Crystals that contain titanium and their calculated density and mean nearest-neighbour distance

We used UPET with PET-OMAD-S to calculate the density and mean nearest-neighbour distance of 12 crystals that contain titanium, and the table summarizes what came out. The mean atomic mass needs no calculation, as it follows from the formula alone.

| crystal | structure | mean atomic mass (u) | density (g/cm³) | mean nearest-neighbour distance (Å) |
|---|---|---|---|---|
| ZrTiO4 | I4_1/a | 33.8 | 5.31 | 1.89 |
| Ti5Nb2N7 | C2/m | 37.4 | 6.43 | 2.10 |
| Hf2TiMoN4 | P4mm | 69.6 | 10.88 | 2.11 |
| TiMoC2 | P4/mmm | 42.0 | 6.97 | 2.15 |
| Zr3TiN4 | I4/mmm | 47.2 | 6.97 | 2.22 |
| Ti4SeS7 | R3m | 41.2 | 3.65 | 2.41 |
| ZrTiS4 | I-4m2 | 44.6 | 3.52 | 2.42 |
| ZrTi2PdSi4 | Pm | 50.7 | 5.54 | 2.50 |
| TiRu3 | I4/mmm | 87.8 | 10.59 | 2.67 |
| Ti4AlCu3 | I4/mmm | 51.1 | 6.00 | 2.71 |
| Hf3Ti2Ga3 | P6_3/mcm | 105.0 | 9.85 | 2.72 |
| Ti3Ga | Cu3Au type | 53.3 | 5.66 | 2.81 |

At one end of the range sits Ti3Ga, whose mean nearest-neighbour distance is 2.81 Å, and at the other end sits ZrTiO4, with 1.89 Å. The mean atomic mass tends to follow the mean nearest-neighbour distance, being higher for most crystals whose mean nearest-neighbour distance is larger. A counterexample is ZrTiS4, whose mean nearest-neighbour distance (2.42 Å) is larger than that of Hf2TiMoN4 (2.11 Å) but whose mean atomic mass (44.6 u) is lower than the value for Hf2TiMoN4 (69.6 u). Although the mean nearest-neighbour distance is almost identical for Ti4AlCu3 (2.71 Å) and Hf3Ti2Ga3 (2.72 Å), the mean atomic mass is 51.1 u for the former and 105.0 u for the latter.